In this example, 10 crystals of space group P4/mmm are compared. Their net spin moments per atom were calculated with optB88-vdW, using VASP 6.6.1. A different method, PBEsol, had been used to relax the crystal structures before these calculations were made. The column of mean atomic mass was not produced by the calculations. It is simply worked out from the formula.

```json
[
  {"crystal": "Fe2CoPd", "mean atomic mass (u)": 69.26, "net moment per atom (μB)": 1.873},
  {"crystal": "Fe2CoNi", "mean atomic mass (u)": 57.33, "net moment per atom (μB)": 1.706},
  {"crystal": "Fe3Co2Pd", "mean atomic mass (u)": 65.30, "net moment per atom (μB)": 1.958},
  {"crystal": "MnFe3", "mean atomic mass (u)": 55.62, "net moment per atom (μB)": 1.773},
  {"crystal": "V2MnFe", "mean atomic mass (u)": 53.17, "net moment per atom (μB)": 0.131},
  {"crystal": "CoCu", "mean atomic mass (u)": 61.24, "net moment per atom (μB)": 0.810},
  {"crystal": "CoRu2Sn", "mean atomic mass (u)": 94.95, "net moment per atom (μB)": 0.644},
  {"crystal": "MnCoNi6", "mean atomic mass (u)": 58.25, "net moment per atom (μB)": 1.091},
  {"crystal": "Fe3Co2Pt", "mean atomic mass (u)": 80.08, "net moment per atom (μB)": 1.948},
  {"crystal": "Fe3Co2Ni", "mean atomic mass (u)": 57.35, "net moment per atom (μB)": 2.005}
]
```

The net spin moment per atom ranges from 0.131 μB for V2MnFe to 2.005 μB for Fe3Co2Ni. A clear link between net spin moment per atom and mean atomic mass is not apparent in this set of crystals.

A single element is replaced by the next one down its group in the series Fe3Co2Ni 2.005 μB, Fe3Co2Pd 1.958 μB, Fe3Co2Pt 1.948 μB. At each step, the net spin moment per atom falls. For the 7 crystals that contain iron, the net spin moment per atom averages 1.628 μB. The remaining crystals average 0.848 μB.